## Crystals that contain phosphorus: minimum direct gaps

For 13 crystals that contain phosphorus, minimum direct gaps were computed. The method was r2SCAN, and the program was the unnamed code. The table shows the results. The crystal structures were relaxed beforehand with PBEsol, a different method. The column for mean atomic mass is not a result of the calculations. It is taken from the formula.

| crystal | structure | mean atomic mass (u) | minimum direct gap (eV) |
|---|---|---|---|
| MgSnP2 | I-42d | 51.24 | 1.80 |
| AlGa5As3P3 | Cm | 57.77 | 1.55 |
| Al2GaIn2P5 | R3m | 50.82 | 1.53 |
| ZnBeGeSnP4 | I-4 | 48.70 | 1.50 |
| BeSnP2 | I-42d | 47.42 | 1.31 |
| Ga2InAsP2 | Imm2 | 65.19 | 1.23 |
| Al3SbAsP | Cm | 51.43 | 1.17 |
| GaInAsP | Cm | 72.61 | 0.94 |
| GaIn6P7 | R3m | 69.68 | 0.90 |
| Ga5SbAs2P2 | Imm2 | 68.22 | 0.89 |
| CdSnP2 | I-42d | 73.27 | 0.84 |
| In5Sb2P3 | I-4m2 | 91.05 | 0.26 |
| CaCdGeP2 | P6_3mc | 57.41 | 0.22 |

MgSnP2 has the largest minimum direct gap in the table, 1.80 eV. The smallest minimum direct gap belongs to CaCdGeP2, with 0.22 eV. A larger minimum direct gap mostly goes with a lower mean atomic mass. GaInAsP does not follow this. Its minimum direct gap is larger than that of CaCdGeP2, 0.94 eV against 0.22 eV. Yet its mean atomic mass is higher: 72.61 u against 57.41 u. MgSnP2 and BeSnP2 form a further exception. MgSnP2 has the larger minimum direct gap (1.80 eV, with 1.31 eV for BeSnP2). Its mean atomic mass is nevertheless higher (51.24 u, with 47.42 u for BeSnP2). The crystals that contain aluminium number 3. Their minimum direct gap is 1.42 eV on average, against 0.99 eV for the others.